## Comparing substitution energy and maximum gap near the Fermi level across point defects in crystals that contain nitrogen

We calculated the substitution energy and maximum gap near the Fermi level of 11 point defects in crystals that contain nitrogen with PBE. The calculations were run in VASP 6.6.1. The results are in the table.

```
crystal,crystal structure,defect,substitution energy (eV),max. gap near the Fermi level (eV)
TiHgN2,P3m1,"O-doped, cell of 36 atoms",-2.251,0.9
SiGeSnN4,Pm,"Ga-doped, cell of 28 atoms",-0.551,1.8
ZnSiN2,R3m,"Ga-doped, cell of 28 atoms",0.232,0.7
Al3Ga5N8,P3m1,"Si-doped, cell of 48 atoms",0.318,2.2
Ga5InN6,R3,"P-doped, cell of 24 atoms",0.699,1.0
Si5GeN8,I-4,"Al-doped, cell of 56 atoms",0.737,3.3
Mg4ZrN4,P-43m,"Cu-doped, cell of 36 atoms",1.807,2.2
HfGe5N8,Pm,"S-doped, cell of 28 atoms",1.865,0.9
Ga2InN3,P3m1,"Pb-doped, cell of 36 atoms",2.177,0.4
Mg2SiSnN4,C2,"Bi-doped, cell of 32 atoms",2.559,1.1
AlGa2N3,P6_3mc,"Pb-doped, cell of 36 atoms",4.222,1.1
```

We see no clear link between the maximum gap near the Fermi level and the substitution energy here.

We only look at neutral defects. Their energies refer to exchange of atoms with the pure elements.